Table of lattice parameter a and density for crystals with the rock-salt structure

The calculations used RPBE+D4 as implemented in VASP. They were carried out for 7 crystals with the rock-salt structure. The table gives the resulting lattice parameter a and density. The mean atomic mass depends only on the formula. It is not an output of the calculations.

```
crystal  mean atomic mass (u)   a (Å)  density (g/cm³)
EuS                     92.01  5.7946              6.3
CdO                     64.20  4.7509              8.0
NiO                     37.35  4.2256              6.6
CdSe                    95.69  5.6462              7.1
CdS                     72.23  5.3846              6.1
SrO                     51.81  5.2046              4.9
BaS                     84.70  6.4408              4.2
```

In most pairs of crystals, the one with the higher mean atomic mass also has the larger lattice parameter a. Compare CdSe with BaS. CdSe has the higher mean atomic mass of the two, 95.69 u against 84.70 u. Its lattice parameter a is still smaller, 5.6462 Å against 6.4408 Å. This pair is an exception.